**Comparing defect formation energy and gap between filled and empty levels across point defects in crystals that contain zinc**

This table lists the defect formation energy and gap between filled and empty levels of 11 point defects in crystals that contain zinc. The values were calculated with PBEsol in VASP.

<table>
<tr><th>crystal</th><th>crystal structure</th><th>defect</th><th>defect formation energy (eV)</th><th>gap between filled and empty levels (eV)</th></tr>
<tr><td>Zn5Te3Se2</td><td>R3m</td><td>Te-on-Se antisite (site 1 of 2), cell of 30 atoms</td><td>0.4</td><td>0.7</td></tr>
<tr><td>ZnHg4Se5</td><td>R3m</td><td>Se vacancy (site 3 of 5), cell of 29 atoms</td><td>1.5</td><td>0.0</td></tr>
<tr><td>MgZn3O4</td><td>Pm-3m</td><td>O vacancy (next to 2 Mg and 4 Zn), cell of 31 atoms</td><td>4.8</td><td>1.4</td></tr>
<tr><td>ZnCoTe2</td><td>P-4m2</td><td>Te vacancy, +3% biaxial strain in the (001) plane, cell of 31 atoms</td><td>3.3</td><td>0.0</td></tr>
<tr><td>MgZnSn2O6</td><td>R3</td><td>Zn vacancy, cell of 39 atoms</td><td>6.4</td><td>0.0</td></tr>
<tr><td>Zn4CdSe5</td><td>R3m</td><td>Cd-on-Zn antisite (site 2 of 4), cell of 30 atoms</td><td>0.3</td><td>0.8</td></tr>
<tr><td>InGaZnO4</td><td>R3m</td><td>In vacancy, cell of 27 atoms</td><td>8.7</td><td>0.0</td></tr>
<tr><td>Mg2ZnO3</td><td>C2/m</td><td>Zn-on-Mg antisite, −1% biaxial strain in the (11-20) plane, cell of 24 atoms</td><td>2.9</td><td>2.7</td></tr>
<tr><td>Mg2ZnCdTe4</td><td>Pm</td><td>Te-on-Mg antisite (site 1 of 2), cell of 32 atoms</td><td>3.1</td><td>0.6</td></tr>
<tr><td>MgZnO2</td><td>Cmmm</td><td>O vacancy (site 2 of 2), cell of 31 atoms</td><td>4.9</td><td>2.0</td></tr>
<tr><td>MgZnCdO3</td><td>Cm</td><td>H interstitial, cell of 37 atoms</td><td>0.5</td><td>0.0</td></tr>
</table>

I could not find a clear trend between the gap between filled and empty levels and the defect formation energy in this table. The 6 crystals that contain magnesium have a mean gap between filled and empty levels of 1.1 eV. The other crystals have a mean gap between filled and empty levels of 0.3 eV. All defects here carry no charge. The energies refer to atoms exchanged with the pure elements.